### Crystals that contain phosphorus, calculated densities of states near the Fermi level

The table holds densities of states near the Fermi level for 7 crystals that contain phosphorus. The values come from PBEsol calculations run in GPAW 26.7.0. Before these calculations, each structure was relaxed with r2SCAN. Mean atomic mass comes from the formula alone, not from the calculations.

| crystal | mean atomic mass (u) | DOS within 0.2 eV of the Fermi level (states/eV per atom) |
|---|---|---|
| Be3InSb2P (P-6m2) | 59 | 0.24 |
| SrAlP (P4/nmm) | 49 | 0.20 |
| HfPtP2Cl2 (P2/m) | 84 | 0.28 |
| WP (WC type) | 107 | 0.39 |
| Zn6AsP3 (R-3m) | 56 | 0.16 |
| WP (NiAs type) | 107 | 0.37 |
| SrSnP (P4/nmm) | 79 | 0.27 |

Density of states near the Fermi level and mean atomic mass tend to rise together in this table. SrAlP and Zn6AsP3 do not fit. The density of states near the Fermi level is higher for SrAlP (0.20 states/eV per atom against 0.16 states/eV per atom), while the mean atomic mass of SrAlP is lower (49 u against 56 u). Of all entries, WP (WC type) has the highest density of states near the Fermi level, at 0.39 states/eV per atom, and Zn6AsP3 the lowest, at 0.16 states/eV per atom.